For 6 crystals that contain barium, band gap, c-axis product of resistivity and mean free path, density and c-axis Drude plasma energy were computed at the PBEsol level using the unnamed plane-wave code and are summarized in the table.

<table>
<tr><th>crystal</th><th>structure</th><th>band gap (eV)</th><th>c-axis product of resistivity and mean free path (×10⁻¹⁶ Ω m²)</th><th>density (g/cm³)</th><th>c-axis Drude plasma energy (eV)</th></tr>
<tr><td>BaAu5</td><td>P6/mmm</td><td>0.00</td><td>9.416</td><td>14.5</td><td>6.946</td></tr>
<tr><td>BaCuSn3</td><td>I4mm</td><td>0.00</td><td>74.099</td><td>7.1</td><td>2.126</td></tr>
<tr><td>BaNi2As2</td><td>I4/mmm</td><td>0.00</td><td>22.522</td><td>7.0</td><td>3.396</td></tr>
<tr><td>BaSn5</td><td>P6/mmm</td><td>0.00</td><td>13.952</td><td>6.5</td><td>5.773</td></tr>
<tr><td>BaZn2Ni</td><td>R3m</td><td>0.00</td><td>20.137</td><td>6.2</td><td>3.335</td></tr>
<tr><td>BaMgSi3</td><td>I-4m2</td><td>0.00</td><td>19.609</td><td>3.8</td><td>4.420</td></tr>
</table>

Among the listed crystals, density is highest for BaAu5 (14.5 g/cm³) and lowest for BaMgSi3 (3.8 g/cm³). The data give no consistent trend linking density to c-axis Drude plasma energy.